The table lists mean nearest-neighbour distance, formation energy and density for 9 crystals of space group F-43m. I calculated all values with PET-OMat-S in UPET.

\begin{tabular}{lrrr}
\hline
crystal & mean nearest-neighbour distance (Å) & formation energy (eV/atom) & density (g/cm³) \\
\hline
MnZnCo4S8 & 2.28 & -0.494 & 4.5 \\
GaMo4Se8 & 2.46 & -0.604 & 6.6 \\
ZnFeCoSi & 2.50 & 0.012 & 7.2 \\
ZrHfAlNi & 2.83 & 0.019 & 8.4 \\
YNbMo4 & 2.85 & 0.092 & 8.5 \\
ZrHfAlPd & 2.89 & -0.211 & 9.0 \\
ZrHfMo4 & 2.84 & -0.147 & 9.9 \\
Cu2AgBi & 2.87 & 0.312 & 10.2 \\
Ag2AuGe & 2.87 & 0.035 & 11.1 \\
\hline
\end{tabular}

The formation energy ranges from −0.604 eV/atom for GaMo4Se8 to 0.312 eV/atom for Cu2AgBi. A higher formation energy tends to go with a higher density, though not in every case. Compare ZnFeCoSi and ZrHfAlPd. The formation energy of ZnFeCoSi is higher (0.012 eV/atom against −0.211 eV/atom), but its density, 7.2 g/cm³, is lower than that of ZrHfAlPd, 9.0 g/cm³. ZrHfAlNi and ZrHfMo4 break the tendency too. ZrHfAlNi has the higher formation energy (0.019 eV/atom against −0.147 eV/atom), yet its density is lower (8.4 g/cm³ against 9.9 g/cm³).